The band gaps shown for these 13 crystals that contain oxygen come from LDA calculations run in SIESTA. All structures come from an earlier relaxation with PBEsol. No calculation is needed for the mean atomic mass, which the formula fixes.

```
crystal,mean atomic mass (u),band gap (eV)
SrCaTaRuO6 (F-43m),51,0.000
Ga2O3 (C2/m),37,2.142
GaBO3 (R-3c),26,4.067
CrO2 (P4_2/mnm),28,0.000
LiGaW2O8 (P2/c),48,2.989
ZrO2 (P2_1/c),41,3.443
CdCu2SnO4 (P-3m1),53,0.000
NiO (R-3m),37,0.430
Ti3SnO4 (Imm2),41,0.000
GeO2 (Fd-3m),35,2.563
Ba4Ti3O10 (Cmce),50,1.853
Ti3VO8 (Cmmm),27,0.000
TiSnPb2O6 (P4/mmm),68,1.788
```

- A near match in mean atomic mass (51 u for SrCaTaRuO6, 50 u for Ba4Ti3O10) comes with a clear gap in band gap (0.000 eV against 1.853 eV).
- Across these crystals, the mean atomic mass gives no clear guide to the band gap.
- A mean band gap of 3.066 eV holds for the 3 crystals that contain gallium, and one of 1.008 eV for the others.